### A look at minimum direct gap and effective electron mass in crystals of four elements

What follows are the calculated minimum direct gap and effective electron mass of 10 crystals of four elements. The method was HLE17, and the program was VASP 6.6.1. A separate method, PBEsol, was used to relax the structures first.

| crystal | structure | minimum direct gap (eV) | electron mass (mₑ) |
|---|---|---|---|
| MgZn3Se2S2 | Cmm2 | 2.90 | 0.223 |
| ZnAlSbSe | R3m | 0.90 | 0.161 |
| Zn3SnSe2S2 | Cmm2 | 2.27 | 0.332 |
| AlCdSbSe | R3m | 1.22 | 0.134 |
| MgBeCd2Te4 | P3m1 | 1.99 | 0.180 |
| MgZn2BeTe4 | P3m1 | 2.42 | 0.188 |
| Zn3PbSe2S2 | Cmm2 | 2.48 | 0.340 |
| MgBeHg2Te4 | P3m1 | 0.76 | 0.098 |
| Zn3CdSe2S2 | Cmm2 | 2.34 | 0.194 |
| AlHgSbSe | R3m | 0.46 | 0.069 |

Of all the crystals here, Zn3PbSe2S2 has the largest effective electron mass, at 0.340 mₑ. AlHgSbSe has the smallest, at 0.069 mₑ. Crystals with a larger minimum direct gap tend to have a larger effective electron mass as well.

The tendency does not hold for MgZn2BeTe4 and Zn3SnSe2S2. Of the two, MgZn2BeTe4 has the larger minimum direct gap, at 2.42 eV compared with 2.27 eV. But its effective electron mass of 0.188 mₑ is smaller than the 0.332 mₑ of Zn3SnSe2S2. Among the crystals, 4 contain sulfur. Their mean effective electron mass is 0.272 mₑ, compared with 0.138 mₑ for the others.